The table below lists the net spin moment per atom and formation energy of 15 crystals that contain chromium, all of which were calculated with PBE in VASP.

```
crystal     structure  net moment per atom (μB)  formation energy (eV/atom)
Ta7Cr3B8       P6/mmm                     0.000                       -0.72
Ti3Mn7Cr2       P-3m1                     0.115                       -0.02
Hf9Cr3WAs    P6_3/mmc                     0.000                       -0.17
Mn2CrPC          Cmcm                     0.971                       -0.24
Mn3Cr3P2           C2                     0.000                       -0.37
Cr3Os5B2       P4/mbm                     0.405                        0.03
Cr3Se4           C2/m                     1.425                       -0.49
Cr6Ni16Ge7      I-42m                     0.000                       -0.16
Hf9Cr4P      P6_3/mmc                     0.000                       -0.21
Ta2VCrNi2        Amm2                     0.000                       -0.21
Sr5Cr2C6         R-3m                     0.404                        0.57
Cr5B2P         I4/mcm                     0.000                       -0.48
CrAuO2           R-3m                     0.750                       -1.29
Cr2Re5W8     P4_2/mnm                     0.170                        0.11
Cr8Si13Ge          Cm                     0.069                       -0.18
```

Comparing the net spin moment per atom with the formation energy, we find no consistent pattern in these data. The formation energy spans a range from -1.29 eV/atom for CrAuO2 up to 0.57 eV/atom for Sr5Cr2C6.